### Volume per atom and density calculated for crystals of space group R3m

For 10 crystals of space group R3m we calculated the volume per atom and density with SevenNet-l3i5, using SevenNet 0.13.0. The results are collected in the table below. It should be borne in mind that the mean atomic mass is determined by the formula and not by the calculations.

```
crystal   volume per atom (Å³)  density (g/cm³)  mean atomic mass (u)
GaInP2                  23.571             4.34                 61.62
CuSbS2                  23.306             4.44                 62.36
AlGa3Sb4                29.672             5.06                 90.40
Cd2TeS                  31.003             5.15                 96.12
SiGePbC                 18.638             7.13                 79.98
ZnAlAuO4                11.742             7.14                 50.48
TaSiC2                  12.419             7.79                 58.26
CoPtSeO                 14.226            10.18                 87.25
ZrTaCN                  11.841            10.45                 74.55
NiCu2Pt                 12.977            12.18                 95.22
```

Crystals with a higher density generally have a smaller volume per atom. NiCu2Pt and ZnAlAuO4 depart from this pattern: with 12.18 g/cm³ against 7.14 g/cm³, NiCu2Pt has the higher density, yet its volume per atom of 12.977 Å³ is larger than the 11.742 Å³ found for ZnAlAuO4.

Of NiCu2Pt and ZnAlAuO4, the former occupies more volume per atom yet is denser. The difference lies in the mean atomic mass, which is 95.22 u for NiCu2Pt and 50.48 u for ZnAlAuO4. Cd2TeS shows the largest volume per atom (31.003 Å³) and ZnAlAuO4 the smallest (11.742 Å³).